Results for crystals that contain palladium: formation energy and mean nearest-neighbour distance

Calculations with rev-vdW-DF2 in VASP 6.6.1 yield the formation energy and mean nearest-neighbour distance of the 11 crystals that contain palladium in the table. The mean atomic mass is not a result of the calculations but follows from the formula.

<table>
<tr><th>crystal</th><th>formation energy (eV/atom)</th><th>mean atomic mass (u)</th><th>mean nearest-neighbour distance (Å)</th></tr>
<tr><td>PdPtSe4 (P2_1/c)</td><td>−0.240</td><td>102.90</td><td>2.45</td></tr>
<tr><td>Pd2TeSe3 (P2_1)</td><td>−0.266</td><td>96.23</td><td>2.58</td></tr>
<tr><td>PdBr2 (C2/c)</td><td>−0.507</td><td>88.74</td><td>2.46</td></tr>
<tr><td>PdSe2 (Pbca)</td><td>−0.269</td><td>88.12</td><td>2.51</td></tr>
<tr><td>FePd (CsCl type)</td><td>0.103</td><td>81.13</td><td>2.62</td></tr>
<tr><td>Pd2Si (P6_3/mmc)</td><td>−0.494</td><td>80.31</td><td>2.54</td></tr>
<tr><td>HfPdS4 (P2/m)</td><td>−0.956</td><td>68.86</td><td>2.45</td></tr>
<tr><td>Pd2SeS3 (Pc)</td><td>−0.343</td><td>64.67</td><td>2.24</td></tr>
<tr><td>ZrNb2PdSi4 (Pm)</td><td>−0.495</td><td>61.97</td><td>2.50</td></tr>
<tr><td>PdAs6H12O4 (C2/m)</td><td>−0.223</td><td>27.48</td><td>1.46</td></tr>
<tr><td>PdP6H12O4 (C2/m)</td><td>−0.444</td><td>16.02</td><td>1.48</td></tr>
</table>

The formation energy ranges from −0.956 eV/atom for HfPdS4 to 0.103 eV/atom for FePd. No clear relation between formation energy and mean atomic mass emerges from the table.